The table lists density of states near the Fermi level and lattice parameter a for 6 crystals of space group P2_1/m that contain copper. I calculated every value with r2SCAN, running the unnamed code.

| crystal | DOS within 0.2 eV of the Fermi level (states/eV per atom) | a (Å) |
|---|---|---|
| Ti2CuIr | 0.884 | 6.46 |
| Ti2CuRu | 0.836 | 6.28 |
| Ti2CoCu | 0.988 | 6.24 |
| Ti2NiCu | 0.667 | 6.15 |
| CuAg2Sn | 0.242 | 4.90 |
| Al2Cu | 0.274 | 4.59 |

There is a tendency for a higher density of states near the Fermi level to come with a larger lattice parameter a. Against this, Ti2CoCu has a higher density of states near the Fermi level than Ti2CuIr (0.988 states/eV per atom against 0.884 states/eV per atom), while its lattice parameter a is smaller: 6.24 Å against 6.46 Å. Looking at lattice parameter a, Ti2CuIr comes out highest at 6.46 Å and Al2Cu lowest at 4.59 Å.